### Results for crystals that contain boron: c-axis lattice thermal conductivity at 300 K, c-axis phonon-limited electron mobility at 300 K and Grüneisen parameter

This table holds calculated c-axis lattice thermal conductivity at 300 K, c-axis phonon-limited electron mobility at 300 K and Grüneisen parameter for 10 crystals that contain boron, obtained with PBEsol in Quantum ESPRESSO 7.5. The mobility also draws on other calculations: HSE06 bands from VASP, and GGA electron–phonon couplings from Quantum ESPRESSO.

```
crystal	structure	c-axis lattice thermal conductivity at 300 K (W/(m K))	c-axis phonon-limited electron mobility at 300 K (cm²/(V s))	Grüneisen parameter at 300 K
B2PN	P-4m2	125	70	0.95
BPSe4	I-4	7	74	0.54
B3AsN2	I-4m2	59	170	0.99
BAs	wurtzite	762	178	0.79
AlBP2	P-4m2	75	309	0.60
AlBAsN	R3m	87	437	0.81
AlBAs2	R3m	49	450	0.75
AlBP2	R3m	61	594	0.66
B2SbAs	R3m	191	674	0.88
GaBPN	P3m1	99	1283	0.80
```

Across the table, the c-axis lattice thermal conductivity at 300 K gave no clear indication of the c-axis phonon-limited electron mobility at 300 K.